Table of electron affinity, mean nearest-neighbour distance and minimum direct gap for films that contain gallium

For 9 films that contain gallium we give the electron affinity, mean nearest-neighbour distance and minimum direct gap. All values were computed with PBEsol using VASP.

```
crystal	crystal structure	film	electron affinity (eV)	mean nearest-neighbour distance (Å)	minimum direct gap (eV)
Li2AlGaO4(010)	C2/m	5.7 Å	3.1	1.8666	3.065
AlGa2N3(100)	Cmc2_1	14.2 Å	3.7	1.8873	2.359
Ga5As3P2(010)	Cm	3.9 Å	3.7	2.3369	1.748
ScGaN2(001)	Fd-3m	6.5 Å	2.8	2.1325	1.649
Ga2SbAs(11-20)	R3m	4.2 Å	3.9	2.4605	1.433
GaIn2P3(100)	Imm2	6.1 Å	4.8	2.4115	0.946
AlGa2AsP2(010)	Imm2	5.9 Å	5.1	2.3661	0.591
AlGa5P6(010)	Cm	5.8 Å	5.2	2.3350	0.436
Ga3Sb2P(010)	Imm2	18.7 Å	4.3	2.4542	0.299
```

There is a general tendency for the minimum direct gap to decrease as the electron affinity increases. The tendency does not hold for AlGa2N3(100) and ScGaN2(001). Although AlGa2N3(100) has the larger electron affinity of the two (3.7 eV, 2.8 eV), its minimum direct gap of 2.359 eV is larger than the 1.649 eV of ScGaN2(001). Likewise, AlGa2AsP2(010) and Ga3Sb2P(010) do not follow the pattern. AlGa2AsP2(010) has the larger electron affinity, 5.1 eV against 4.3 eV. Its minimum direct gap, however, is larger than the one obtained for Ga3Sb2P(010): 0.591 eV compared with 0.299 eV. The largest minimum direct gap belongs to Li2AlGaO4(010) (3.065 eV) and the smallest to Ga3Sb2P(010) (0.299 eV). The mean minimum direct gap is 0.804 eV over the 5 crystals that contain phosphorus and 2.127 eV over the remainder.